**Crystals of space group Pm-3m that contain oxygen and their calculated maximum atomic spin moment and lattice parameter a**

The table below lists the maximum atomic spin moment and lattice parameter a of 18 crystals of space group Pm-3m that contain oxygen. All values were calculated with PBEsol in VASP 6.6.1.

| crystal | max. spin moment of an atom (μB) | a (Å) |
|---|---|---|
| Fe3NiO | 2.4 | 3.7440 |
| GaFe3O | 1.8 | 3.7719 |
| ZnNi3O4 | 0.9 | 4.1529 |
| Mg3NiO4 | 1.2 | 4.1713 |
| Mg3VO4 | 2.4 | 4.2203 |
| Mg3FeO4 | 3.5 | 4.2235 |
| MgFe3O4 | 3.6 | 4.2446 |
| Mg3MnO4 | 4.2 | 4.2622 |
| MnZn3O4 | 4.3 | 4.3074 |
| CdNi3O4 | 1.5 | 4.3313 |
| CdCo3O4 | 2.6 | 4.3513 |
| MnCd3O4 | 4.4 | 4.6438 |
| Ca3MnO4 | 4.3 | 4.6796 |
| Ce3InO | 0.4 | 4.8114 |
| Pr3InO | 2.1 | 4.8315 |
| Sr3NiO4 | 1.5 | 4.9600 |
| Zr3VO8 | 1.1 | 4.9890 |
| MgNi3O4 | 1.3 | 5.8537 |

Between the maximum atomic spin moment and the lattice parameter a, no consistent trend can be seen here. In the maximum atomic spin moment column, the top value is found for MnCd3O4 and the bottom value for Ce3InO, 4.4 μB and 0.4 μB respectively.